## Crystals that contain tellurium: computed elastic constant C12, shear modulus and longitudinal speed of sound

MACE-MPA-0+D3(BJ) calculations with MACE 0.3.16 were performed for 19 crystals that contain tellurium, and the resulting elastic constant C12, shear modulus and longitudinal speed of sound are given in the table.

| crystal | structure | C12 (GPa) | shear modulus (GPa) | longitudinal speed of sound (km/s) |
|---|---|---|---|---|
| Cs2TeI6 | Fm-3m | 10 | 6 | 2.111 |
| CsLaTe2 | R-3m | 16 | 15 | 3.037 |
| BiAsTe2 | P3m1 | 31 | 16 | 3.003 |
| CdTe2 | Pa-3 | 31 | 14 | 3.009 |
| HgZnTe2 | R3m | 35 | 15 | 3.120 |
| Mg3Zn2CdTe6 | P3m1 | 35 | 14 | 3.681 |
| CdTe | wurtzite | 35 | 10 | 3.021 |
| ZnCd2Te2S | P3m1 | 35 | 10 | 3.183 |
| CdHgTeSe | P3m1 | 38 | 12 | 2.906 |
| AlCd2CuTe4 | I-42m | 40 | 15 | 3.460 |
| ZnHg2Te2S | P3m1 | 40 | 8 | 2.750 |
| Zn3Hg3Te5Se | P3m1 | 41 | 15 | 3.133 |
| Zn2Cd2TeSe2S | P3m1 | 42 | 17 | 3.714 |
| ZnTe | wurtzite | 43 | 20 | 3.734 |
| Li2HfTeO6 | R3 | 43 | 91 | 6.228 |
| Cu2HgSiTe4 | I-42m | 46 | 19 | 3.469 |
| Zn5TeC2 | P-62m | 46 | 20 | 3.841 |
| Li2TiTeO6 | R3 | 61 | 95 | 7.488 |
| ScBiTeO2 | I4mm | 79 | 37 | 4.296 |

As a general tendency, crystals whose elastic constant C12 is higher also have a higher longitudinal speed of sound. An exception is provided by ZnHg2Te2S and CsLaTe2: ZnHg2Te2S has the higher elastic constant C12 (40 GPa against 16 GPa), yet its longitudinal speed of sound is lower (2.750 km/s against 3.037 km/s). A similar exception is presented by Zn3Hg3Te5Se and Mg3Zn2CdTe6. For Zn3Hg3Te5Se, a higher elastic constant C12 was calculated (41 GPa, compared with 35 GPa for Mg3Zn2CdTe6), but the longitudinal speed of sound obtained for Zn3Hg3Te5Se (3.133 km/s) is lower than that of Mg3Zn2CdTe6, which amounts to 3.681 km/s. The upper end of the elastic constant C12 range is occupied by ScBiTeO2 (79 GPa) and the lower end by Cs2TeI6 (10 GPa).